Crystals of three elements: density of states near the Fermi level, Fermi velocity, maximum atomic spin moment and degree of spin polarisation near the Fermi level

The table below lists the density of states near the Fermi level, Fermi velocity, maximum atomic spin moment and degree of spin polarisation near the Fermi level of 16 crystals of three elements, all calculated with r2SCAN in VASP. The crystal structures had been relaxed beforehand with a different method, PBEsol.

```
crystal                DOS within 0.2 eV of the Fermi level (states/eV per atom)  mean Fermi velocity (×10⁵ m/s)  max. spin moment of an atom (μB)  degree of spin polarisation (%)
ErAuSn (half-Heusler)                                                       2.50                             0.4                              2.82                            95.64
MgCuO2 (R-3m)                                                               0.82                             1.3                              0.63                           100.00
VPtSi (half-Heusler)                                                        0.62                             1.8                              1.11                           100.00
FeAgO2 (R-3m)                                                               0.77                             2.0                              2.45                            18.15
CoMoSi (half-Heusler)                                                       1.00                             2.0                              0.52                            85.33
CoNi2Pd (P3m1)                                                              1.23                             2.8                              2.03                            77.03
MnFeCo (I4mm)                                                               0.80                             3.3                              2.93                            43.48
FeCo2Ni (P-6m2)                                                             0.78                             3.4                              2.72                            67.44
Co2WSi (Heusler)                                                            0.37                             3.7                              1.49                            61.63
Gd2SiGe (Amm2)                                                              0.52                             3.8                              6.94                            18.66
FePdPt2 (I4/mmm)                                                            0.68                             3.9                              3.41                            16.62
FeCo2Ni (P4/mmm)                                                            0.69                             4.1                              2.91                            64.09
MnFeNi2 (Pmmm)                                                              0.62                             4.2                              3.47                            49.64
Co2NiPt (P3m1)                                                              0.73                             4.2                              1.96                            58.26
MnCo2Ge (Heusler)                                                           0.30                             5.6                              3.23                            83.02
LiGdAg2 (P4/mmm)                                                            0.53                             5.9                              7.02                            14.27
```

The maximum atomic spin moment ranges from 0.52 μB for CoMoSi up to 7.02 μB for LiGdAg2. As a general trend, a crystal with a higher degree of spin polarisation near the Fermi level tends to have a smaller maximum atomic spin moment. Compare ErAuSn with Co2WSi. The degree of spin polarisation near the Fermi level is 95.64 % for ErAuSn and 61.63 % for Co2WSi, so ErAuSn has the higher degree of spin polarisation near the Fermi level, but its maximum atomic spin moment is larger: 2.82 μB against 1.49 μB. A further exception is MnCo2Ge, which has a higher degree of spin polarisation near the Fermi level than FeAgO2 (83.02 % compared with 18.15 %) but a larger maximum atomic spin moment (3.23 μB compared with 2.45 μB).